# Films with (110) faces: electron affinity and minimum direct gap

The following table collects the electron affinity and minimum direct gap for 9 films with (110) faces. Every entry comes from a calculation with AM05 in SIESTA. Keep in mind that the geometries come from an earlier relaxation with PBEsol.

| crystal | crystal structure | film | electron affinity (eV) | minimum direct gap (eV) |
|---|---|---|---|---|
| GeO2(110) | rutile | 12.5 Å | 6.4 | 1.369 |
| SnSe(110) | – | 8 Å, Se at the surface | 3.8 | 0.751 |
| Pb3Te2Se(110) | I4/mmm | 9.5 Å | 3.7 | 0.724 |
| SiC(110) | zinc blende | 20.0 Å, H-capped | 3.5 | 1.458 |
| SiGe(110) | zinc blende | 13.7 Å, H-capped | 3.4 | 0.953 |
| LiAlH4(110) | P-43m | 8.5 Å | 2.8 | 4.068 |
| Lu2Si2O7(110) | C2/m | 15.9 Å | 2.2 | 4.254 |
| HfNF(110) | half-Heusler | 16.3 Å | 1.5 | 3.569 |
| NaC(110) | I4_1/acd | 7.1 Å | 1.1 | 3.518 |

Comparing the columns, crystals with a larger electron affinity mostly have a smaller minimum direct gap. Compare GeO2(110) and Pb3Te2Se(110). GeO2(110) has the larger electron affinity, 6.4 eV against 3.7 eV. But its minimum direct gap, 1.369 eV, is larger than the 0.724 eV of Pb3Te2Se(110).